**On the band gaps of crystals that contain arsenic**

We calculated the band gaps of 9 crystals that contain arsenic with MS2 in GPAW. The table reports the results. The structures used here come from an earlier relaxation with PBEsol. No calculation enters the mean atomic mass. It is derived from the formula of each crystal.

| crystal | band gap (eV) | mean atomic mass (u) |
|---|---|---|
| Li4Mg4AsP3 (P-43m) | 1.69 | 24.4 |
| BAs (zinc blende) | 1.54 | 42.9 |
| CaMgAsI (Pmm2) | 1.47 | 66.6 |
| Co4Sb3AsS4 (R3) | 0.91 | 67.0 |
| Al3BAs4 (P3m1) | 0.70 | 48.9 |
| InAuAsCl (R3m) | 0.34 | 105.5 |
| Li4Cu4As3P (Amm2) | 0.00 | 44.8 |
| TaAs (I4_1md) | 0.00 | 127.9 |
| Zn2AsI (P-6m2) | 0.00 | 83.1 |

The band gap mostly falls as the mean atomic mass rises. Co4Sb3AsS4 and Li4Cu4As3P form an exception. The mean atomic mass of Co4Sb3AsS4 (67.0 u) is higher than that of Li4Cu4As3P (44.8 u). Even so, the band gap of Co4Sb3AsS4 (0.91 eV) is larger than that of Li4Cu4As3P (0.00 eV).